The following values of the density of states near the Fermi level and Fermi velocity refer to 14 crystals of space group Cmcm and were obtained from LDA calculations performed with FLEUR. The crystal structures had been relaxed with PBEsol before these calculations were performed. The mean atomic mass is included for reference. It is derived from the composition, not calculated.

| crystal | DOS within 0.2 eV of the Fermi level (states/eV per atom) | mean Fermi velocity (×10⁵ m/s) | mean atomic mass (u) |
|---|---|---|---|
| NbB | 0.24 | 5.91 | 51.9 |
| NiB | 0.28 | 4.81 | 34.8 |
| AlSb | 0.33 | 8.41 | 74.4 |
| BaSi | 0.36 | 3.35 | 82.7 |
| SrSi | 0.39 | 3.81 | 57.9 |
| HfPt | 0.43 | 4.58 | 186.8 |
| SrPb | 0.44 | 4.49 | 147.4 |
| CaSi | 0.47 | 3.69 | 34.1 |
| ScSi | 0.53 | 4.20 | 36.5 |
| HfAl | 0.60 | 4.61 | 102.7 |
| ZrNi | 0.69 | 3.14 | 75.0 |
| LaAu | 0.73 | 4.39 | 167.9 |
| FeB | 0.85 | 2.36 | 33.3 |
| CePt | 3.08 | 1.27 | 167.6 |

At the upper end of the Fermi velocity values stands AlSb, with 8.41 ×10⁵ m/s. At the lower end stands CePt, with 1.27 ×10⁵ m/s. Taken as a whole, the data suggest that a higher Fermi velocity is usually accompanied by a lower density of states near the Fermi level. HfAl and BaSi illustrate that the relation is not strict: HfAl has the higher Fermi velocity of the two (4.61 ×10⁵ m/s against 3.35 ×10⁵ m/s), yet the higher density of states near the Fermi level (0.60 states/eV per atom against 0.36 states/eV per atom). LaAu and CaSi likewise depart from the tendency: LaAu has the higher Fermi velocity (4.39 ×10⁵ m/s against 3.69 ×10⁵ m/s), but its density of states near the Fermi level of 0.73 states/eV per atom is higher than that of CaSi, which is 0.47 states/eV per atom. In the series CaSi 3.69 ×10⁵ m/s, SrSi 3.81 ×10⁵ m/s, BaSi 3.35 ×10⁵ m/s, in which one element is replaced by the next member of its group, the Fermi velocity does not change in one direction throughout.